**The mean nearest-neighbour distance, transverse speed of sound, bulk modulus and density of crystals of space group Imm2 that contain platinum**

For this report I calculated the mean nearest-neighbour distance, transverse speed of sound, bulk modulus and density of 8 crystals of space group Imm2 that contain platinum with MACE-MPA-0, using MACE, and the results are collected in the table.

```
crystal      mean nearest-neighbour distance (Å)  transverse speed of sound (km/s)  bulk modulus (GPa)  density (g/cm³)
HfPtSe2S2                                 2.4934                             1.459               39.35             7.18
CoNiPtSi6                                 2.3501                             2.448              154.44             6.26
Co3PtRuSi10                               2.3338                             2.227              165.32             5.95
Al2CoPt                                   2.5170                             2.396              191.90             9.72
FeNiPt                                    2.5971                             2.571              214.70            13.10
NbNiPt                                    2.7164                             2.504              218.42            12.99
NiPtMo                                    2.6691                             2.976              281.61            13.81
PdPtW                                     2.7461                             2.738              296.27            17.53
```

There is a rough trend in the table. The crystals with a higher bulk modulus usually also have a higher transverse speed of sound. For Co3PtRuSi10 and CoNiPtSi6, the relation is reversed. The bulk modulus of Co3PtRuSi10 is higher (165.32 GPa against 154.44 GPa), but its transverse speed of sound is lower (2.227 km/s against 2.448 km/s). The bulk modulus ranges from 39.35 GPa for HfPtSe2S2 to 296.27 GPa for PdPtW.